## Computed volume per atom, band gap and effective electron mass for crystals that contain germanium

For 12 crystals that contain germanium, the table gives the volume per atom, band gap and effective electron mass as obtained from PBEsol calculations carried out with VASP. With PBEsol, calculated band gaps tend to come out smaller than those found in measurements.

| crystal | structure | volume per atom (Å³) | band gap (eV) | electron mass (mₑ) |
|---|---|---|---|---|
| BaAg2GeSeS3 | Cm | 23.5 | 0.32 | 0.180 |
| GeSnO4 | P-42_1m | 10.8 | 0.95 | 0.189 |
| ZrSiGe2O6 | P4/mmm | 11.6 | 1.03 | 0.218 |
| GePbN2O | Cm | 16.4 | 0.39 | 0.227 |
| Si7GeC8 | P3m1 | 10.5 | 1.86 | 0.356 |
| HfSiGeSnO8 | P2 | 10.0 | 2.47 | 0.385 |
| Na2Ga2Si3GeO12 | P1 | 10.8 | 3.89 | 0.402 |
| GeO2 | R32 | 18.9 | 3.34 | 0.477 |
| Ge3CO8 | C2 | 12.3 | 3.41 | 0.488 |
| Zr2HfGeO8 | Amm2 | 10.8 | 2.49 | 0.604 |
| ZrSiGe2O8 | C2 | 16.9 | 4.42 | 0.641 |
| InGe3H3O6 | R3m | 13.8 | 2.13 | 1.359 |

- There is a general tendency in the table for the effective electron mass to be larger when the band gap is larger.
- The trend does not hold for Na2Ga2Si3GeO12 and InGe3H3O6. With 3.89 eV, Na2Ga2Si3GeO12 has the larger band gap (against 2.13 eV for InGe3H3O6), but its effective electron mass is smaller: 0.402 mₑ against 1.359 mₑ.
- Of the crystals listed, ZrSiGe2O8 has the largest band gap, 4.42 eV, and BaAg2GeSeS3 the smallest, 0.32 eV.